### Computed Fermi velocity and lattice parameter a for crystals of space group I4/mmm that contain gold

Using r2SCAN+rVV10 as implemented in VASP 6.6.1, we obtain the Fermi velocity and lattice parameter a of 8 crystals of space group I4/mmm that contain gold, shown in the table.

| crystal | mean Fermi velocity (×10⁵ m/s) | a (Å) |
|---|---|---|
| Au | 14.61 | 3.4857 |
| NbAu2 | 3.91 | 3.4336 |
| YAu2 | 6.91 | 3.7084 |
| HfAu2 | 3.26 | 3.5358 |
| AuPt2 | 3.74 | 2.8090 |
| TaAu2 | 4.21 | 3.4054 |
| Hf2Au | 5.55 | 3.2144 |
| ZrAu2 | 2.60 | 3.5618 |

Across the table, the Fermi velocity does not follow the lattice parameter a in any clear way. YAu2 has the largest lattice parameter a in the table (3.7084 Å), and AuPt2 has the smallest lattice parameter a (2.8090 Å).